Table of calculated volume per atom, density and formation energy: crystals that contain antimony

This memo collects calculated volume per atom, density and formation energy for 7 crystals that contain antimony. The calculations were run with PBE in VASP.

| crystal | volume per atom (Å³) | density (g/cm³) | formation energy (eV/atom) |
|---|---|---|---|
| Na2SbH2Cl (Pm) | 23.32 | 2.4 | -0.511 |
| Ga2B2SbN3 (Amm2) | 22.87 | 2.9 | -0.010 |
| CdSb (zinc blende) | 34.98 | 5.6 | 0.177 |
| LaSbO3 (P2_1/m) | 16.51 | 6.2 | -2.396 |
| In2AgSn2Sb (P-6m2) | 26.25 | 7.3 | 0.092 |
| La2InNiSb4 (P-4m2) | 26.46 | 7.4 | -0.635 |
| TaSbN2O (Fmmm) | 13.28 | 8.7 | -0.762 |

The volume per atom and the formation energy mostly move in the same direction. A crystal with a larger volume per atom usually also has a higher formation energy. Comparing La2InNiSb4 with Ga2B2SbN3 shows an exception. The volume per atom of La2InNiSb4 is larger (26.46 Å³ against 22.87 Å³), while its formation energy is lower (-0.635 eV/atom against -0.010 eV/atom).